For 10 crystals of space group P-3m1, densities of states near the Fermi level were calculated with PW91 in SIESTA. The table sums up what came out. All structures used here come from an earlier relaxation with PBEsol. Unlike the other columns, mean atomic mass follows from the chemical formula alone.

| crystal | DOS within 0.2 eV of the Fermi level (states/eV per atom) | mean atomic mass (u) |
|---|---|---|
| TaNbC2 | 0.2 | 74 |
| ZrTiN2 | 0.4 | 42 |
| SrAl2Si2 | 0.1 | 40 |
| WMoC2 | 0.3 | 76 |
| ZrTi2N3 | 0.4 | 38 |
| TaNbP2 | 0.5 | 84 |
| ZrWN2 | 0.3 | 76 |
| ZrMoN2 | 0.3 | 54 |
| ZrCrN2 | 0.3 | 43 |
| CdCu2SnO4 | 0.6 | 53 |

Of all the crystals listed, CdCu2SnO4 has the highest density of states near the Fermi level (0.6 states/eV per atom) and SrAl2Si2 the lowest (0.1 states/eV per atom). Knowing the density of states near the Fermi level of a crystal here tells you little about its mean atomic mass.